# Calculated maximum gap near the Fermi level and maximum atomic spin moment of arsenic-doped crystals

The table lists the maximum gap near the Fermi level and maximum atomic spin moment of 7 arsenic-doped crystals, calculated with HSE06@PBE in GPAW 26.7.0. Structure relaxation was done earlier, with PBEsol.

| crystal | crystal structure | defect | max. gap near the Fermi level (eV) | max. spin moment of an atom (μB) |
|---|---|---|---|---|
| Si2N2O | Cmc2_1 | As-doped, cell of 30 atoms | 2.993 | 0.30 |
| GaS | – | As-doped, sheet, cell of 36 atoms | 2.187 | 0.19 |
| MgCdSeS | R3m | As-doped, cell of 28 atoms | 1.194 | 0.23 |
| KBe2BO3F2 | R32 | As-doped, cell of 36 atoms | 2.675 | 0.30 |
| Al2O3 | R-3c | As-doped, cell of 40 atoms | 2.546 | 0.29 |
| MgCdS2 | R3m | As-doped, cell of 28 atoms | 1.433 | 0.21 |
| La3YO6 | P3m1 | As-doped, cell of 30 atoms | 2.685 | 0.24 |

Across the table the maximum gap near the Fermi level ranges from 1.194 eV for As-doped MgCdSeS to 2.993 eV for As-doped Si2N2O. There is a general tendency for the maximum gap near the Fermi level to be larger in crystals where the maximum atomic spin moment is larger. The tendency does not hold for As-doped MgCdSeS and As-doped GaS. With a maximum atomic spin moment of 0.23 μB against 0.19 μB, As-doped MgCdSeS still has a maximum gap near the Fermi level of 1.194 eV, which is smaller than the 2.187 eV of As-doped GaS. Averaged over the 3 crystals that contain sulfur, the maximum gap near the Fermi level is 1.605 eV. For the rest it is 2.725 eV.